### Calculated band gap and volume per atom for crystals of space group Pmm2

Let's start with the table. It holds the band gap and volume per atom of 10 crystals of space group Pmm2, all computed with PBE in the unnamed plane-wave code.

| crystal | band gap (eV) | volume per atom (Å³) |
|---|---|---|
| B | 0.00 | 7.9 |
| BaTaH4 | 0.00 | 11.2 |
| ZnBe3Se4 | 2.53 | 18.8 |
| BiN | 0.00 | 22.8 |
| Ca2Sn2N | 0.00 | 23.4 |
| Al3InAs4 | 1.06 | 24.8 |
| Ga4Sb3As | 0.02 | 28.5 |
| Zn3CdTe4 | 0.87 | 31.1 |
| Al3InSb4 | 0.73 | 31.6 |
| CsMg3 | 0.00 | 38.8 |

If you look for a relation between the band gap and the volume per atom here, you won't find a clear one.